Computed surface energy and mean nearest-neighbour distance for a set of films with (100) faces

Values of surface energy and mean nearest-neighbour distance are given for 11 films with (100) faces. They were obtained from MACE-MPA-0 calculations run in MACE.

```
crystal           crystal structure    film  surface energy (J/m²)  mean nearest-neighbour distance (Å)
BaSrCa2Sb2O(100)               I4mm  12.0 Å                   0.75                                 2.79
MgSc2Ga2(100)                P4/mbm  10.9 Å                   1.44                                 2.75
NaBiS2(100)                    Fdd2  10.2 Å                   0.47                                 2.71
TiAgPd2(100)                   Pmmn   6.9 Å                   1.33                                 2.70
NbAsP(100)                     C2/m   4.0 Å                   1.42                                 2.57
NiAs2(100)                     Pnnm  11.7 Å                   1.17                                 2.33
TaVN2(100)                     Imm2   7.1 Å                   2.00                                 2.04
Si3GeC2(100)                   Imm2   4.9 Å                   1.32                                 1.96
NbFeO4(100)                    Cmmm   6.5 Å                   1.01                                 1.90
HfTiO4(100)                  Pmn2_1   7.8 Å                   0.52                                 1.87
TiO2(100)                      C2/m  11.8 Å                   0.66                                 1.86
```

The mean nearest-neighbour distance ranges from 1.86 Å for TiO2(100) to 2.79 Å for BaSrCa2Sb2O(100). No trend linking mean nearest-neighbour distance to surface energy is evident in the data.